# A computational survey of change in volume per atom and substitution energy in point defects in crystals that contain molybdenum

This table collects PBE+D3(BJ) results for the change in volume per atom and substitution energy of 15 point defects in crystals that contain molybdenum. I performed the calculations with GPAW 26.7.0.

```
crystal    crystal structure                                                                defect  change in volume (%)  substitution energy (eV)
NbW2MoSe8               Pmm2                                             P-doped, cell of 24 atoms                 -1.15                      1.18
ZrMoS4                   R3m                                            Ta-doped, cell of 24 atoms                 -1.71                      0.76
TaMoS4                 P-6m2   V-doped, −1.2% biaxial strain in the (0001) plane, cell of 24 atoms                 -0.59                      0.23
NbW2MoS8               P-6m2                                            As-doped, cell of 36 atoms                  0.03                      2.17
TaMoSe4                P-6m2                                            Te-doped, cell of 24 atoms                  1.49                      0.89
WMo2SeS5                P3m1                                            Al-doped, cell of 36 atoms                  0.27                      2.79
WMoTe4                    Pm                                            Sb-doped, cell of 24 atoms                 -1.18                      0.62
Mo2TeSe2S               P3m1  Cl-doped, +1.6% biaxial strain in the (0001) plane, cell of 24 atoms                 -0.22                     -0.07
MoSeS                  P-3m1    Re-doped, −3% biaxial strain in the (0001) plane, cell of 24 atoms                 -0.38                      1.48
WMo3TeS7                P3m1                                            Sb-doped, cell of 36 atoms                  2.06                      4.27
Mo2Se3S                P-6m2                                            Sb-doped, cell of 36 atoms                  2.34                      4.40
WMoTe2S2               P-6m2                                            Al-doped, cell of 24 atoms                  0.12                      1.93
WMoSe4                 P-6m2  Sb-doped, −1.6% biaxial strain in the (0001) plane, cell of 24 atoms                  1.70                      5.16
ZrMoTeS3                P3m1                                            Ta-doped, cell of 24 atoms                 -1.43                      0.97
MoS2                P6_3/mmc                                            As-doped, cell of 24 atoms                 -0.45                      1.96
```

I observe a tendency for the substitution energy to increase along with the change in volume per atom, with some exceptions. Compare Te-doped TaMoSe4 and As-doped MoS2. The change in volume per atom of Te-doped TaMoSe4 is larger (1.49 % against -0.45 %), but its substitution energy is lower (0.89 eV against 1.96 eV), contrary to the tendency. I find the highest substitution energy for Sb-doped WMoSe4 and the lowest for Cl-doped Mo2TeSe2S, at 5.16 eV and -0.07 eV respectively. The defects are treated as neutral, and each energy assumes that atoms are exchanged with the pure elements.